## Calculated work function, net spin moment per atom, mean nearest-neighbour distance and surface energy of films with (001) faces

The following table gives calculated values for 8 films with (001) faces: the work function, net spin moment per atom, mean nearest-neighbour distance and surface energy, obtained with PBE in Quantum ESPRESSO 7.5.

```
crystal,crystal structure,film,work function (eV),net moment per atom (μB),mean nearest-neighbour distance (Å),surface energy (J/m²)
CoAs(001),Pnma,5.9 Å,4.86,0.0,2.3254,1.1
CoPd(001),Fd-3m,3.8 Å,4.80,1.2,2.4436,1.7
Co3Se4(001),C2/m,16.1 Å,5.02,0.1,2.3332,1.0
Fe(001),bcc,9.9 Å,3.90,2.6,2.4486,2.5
Co5Ru(001),P2/m,6.2 Å,5.01,1.6,2.5034,2.3
Ni3Pd2(001),Immm,6.8 Å,4.58,0.6,2.4900,1.5
Co(001),fcc,12.3 Å,4.65,1.7,2.4606,2.5
Ni3Pt(001),C2/c,7.3 Å,5.08,0.6,2.4823,2.1
```

Crystals with a larger net spin moment per atom tend to have a higher surface energy as well, though not without exception. Not every pair follows the tendency. CoPd(001) has the larger net spin moment per atom (1.2 μB, compared with 0.6 μB for Ni3Pt(001)), yet its surface energy is lower (1.7 J/m², compared with 2.1 J/m²).